Table of formation energy and volume per atom for crystals of space group Pmm2

This table gives the formation energy and volume per atom of 15 crystals of space group Pmm2, as obtained from PET-OMat-S calculations carried out in UPET.

```json
[
  {"crystal": "Zn2Cd2Te3Se", "formation energy (eV/atom)": -0.5005, "volume per atom (Å³)": 31.20},
  {"crystal": "Zn2Cd2Te2SeS", "formation energy (eV/atom)": -0.5406, "volume per atom (Å³)": 28.67},
  {"crystal": "Ga2In2AsP3", "formation energy (eV/atom)": -0.2889, "volume per atom (Å³)": 24.29},
  {"crystal": "AlGa3Sb3N", "formation energy (eV/atom)": -0.0049, "volume per atom (Å³)": 23.89},
  {"crystal": "MgCuSeS", "formation energy (eV/atom)": -0.6490, "volume per atom (Å³)": 22.04},
  {"crystal": "Nb3AlRhMo3", "formation energy (eV/atom)": -0.2048, "volume per atom (Å³)": 16.39},
  {"crystal": "AgPtW2", "formation energy (eV/atom)": 0.2371, "volume per atom (Å³)": 15.99},
  {"crystal": "InNi6CuAu4", "formation energy (eV/atom)": 0.1027, "volume per atom (Å³)": 15.90},
  {"crystal": "TiAgIrMo", "formation energy (eV/atom)": -0.0603, "volume per atom (Å³)": 15.70},
  {"crystal": "CoCu2Pt2Rh", "formation energy (eV/atom)": -0.0185, "volume per atom (Å³)": 13.51},
  {"crystal": "Mn2Co3Pt3", "formation energy (eV/atom)": -0.1387, "volume per atom (Å³)": 13.11},
  {"crystal": "V3Cr3Ga2", "formation energy (eV/atom)": -0.1128, "volume per atom (Å³)": 12.89},
  {"crystal": "Co2NiPtSi4", "formation energy (eV/atom)": -0.4611, "volume per atom (Å³)": 12.28},
  {"crystal": "Y2Sc3Al3N8", "formation energy (eV/atom)": -1.4546, "volume per atom (Å³)": 11.35},
  {"crystal": "HfTa2NbN4", "formation energy (eV/atom)": -1.2801, "volume per atom (Å³)": 11.19}
]
```

Of all entries, Zn2Cd2Te3Se shows the largest volume per atom, at 31.20 Å³, while HfTa2NbN4 shows the smallest volume per atom, at 11.19 Å³. Knowing the volume per atom of a crystal in this set tells one little about its formation energy. If the table is split into the 3 crystals that contain selenium and the others, the mean volume per atom is 27.30 Å³ for the first group and 15.54 Å³ for the second.